## Table of volume per atom, elastic constant C44 and elastic constant C12 for crystals with the rock-salt structure

Below are 9 crystals with the rock-salt structure with their volume per atom, elastic constant C44 and elastic constant C12. All values are calculated, with PBE in ABINIT 10.8.3.

```
crystal  volume per atom (Å³)  C44 (GPa)  C12 (GPa)
BaTe                    44.41         11        9.1
TlCl                    34.79          4        9.0
SnSe                    27.84         18       11.1
CdSe                    23.61         25       39.5
NaCl                    23.27         12       11.7
CdS                     20.75         33       49.1
MgS                     17.90         54       42.4
LiCl                    17.19         25       21.7
HfN                     11.73        117      111.5
```

Of the crystals listed, BaTe has the largest volume per atom (44.41 Å³) and HfN the smallest volume per atom (11.73 Å³). The volume per atom and the elastic constant C44 tend to move in opposite directions, with some exceptions. One deviation concerns CdS and LiCl: with 20.75 Å³ against 17.19 Å³, CdS has the larger volume per atom, yet its elastic constant C44, 33 GPa, is higher than the 25 GPa of LiCl.

With PBE, I expect the volumes to be slightly too large and the densities accordingly slightly too low.